## Crystals of three elements: minimum optical phonon frequency, volume per atom and maximum zone-centre phonon frequency without LO shift

This table covers 11 crystals of three elements. For each, it gives the minimum optical phonon frequency, volume per atom and maximum zone-centre phonon frequency without LO shift. We calculated them with PBE in VASP 6.6.1.

| crystal | structure | min. optical phonon at Γ (cm⁻¹) | volume per atom (Å³) | max. phonon at Γ, no LO shift (cm⁻¹) |
|---|---|---|---|---|
| K2AuBi | F-43m | -31.21 | 30.11 | 141.3 |
| LaSeBr | Pnma | 26.77 | 28.14 | 165.3 |
| AlInNi2 | P4/mmm | 58.57 | 13.99 | 256.9 |
| Cd2SeS | Pmn2_1 | 38.60 | 27.88 | 261.6 |
| Mg3CdS4 | Pm-3m | 72.54 | 18.72 | 278.8 |
| Mg2AsCl | R3m | 57.29 | 27.37 | 317.3 |
| NaMo3S3 | P6_3/m | -552.28 | 19.91 | 351.4 |
| MgHgO2 | P3m1 | 46.38 | 14.99 | 548.2 |
| CdPdO2 | Pmna | -44.54 | 14.61 | 553.0 |
| Li2PdO2 | Immm | 209.85 | 10.63 | 593.8 |
| SrHfO3 | Imma | 72.51 | 13.90 | 796.5 |

In this table, the volume per atom of K2AuBi is the largest, at 30.11 Å³. That of Li2PdO2 is the smallest, at 10.63 Å³. There is an inverse trend between the volume per atom and the maximum zone-centre phonon frequency without LO shift. Crystals with a larger volume per atom mostly show a lower maximum zone-centre phonon frequency without LO shift. NaMo3S3 and AlInNi2 go against this trend. NaMo3S3 has the larger volume per atom of the two, 19.91 Å³ against 13.99 Å³. Yet its maximum zone-centre phonon frequency without LO shift is higher: 351.4 cm⁻¹ against 256.9 cm⁻¹. Negative values in the phonon table mark imaginary frequencies. Where they occur, the structure is not stable in this form.